## The net spin moment per atom and volume per atom of crystals of space group C2/m from calculation

We calculated the net spin moment per atom and volume per atom of 9 crystals of space group C2/m with rev-vdW-DF2 in VASP. The table collects the results.

```
crystal    net moment per atom (μB)  volume per atom (Å³)
NiH2O2                         0.00                   7.6
MnH2O2                         0.00                   8.8
Ti2VTe2S4                      0.22                  21.2
CdCoCl4                        0.50                  22.5
CrAsSe3                        0.53                  22.6
CoBr2                          0.00                  23.4
NiPbCl4                        0.33                  24.0
Hf2VTe2S4                      0.17                  24.3
MnBr2                          0.00                  26.2
```

The volume per atom and the net spin moment per atom show no clear relation in this table.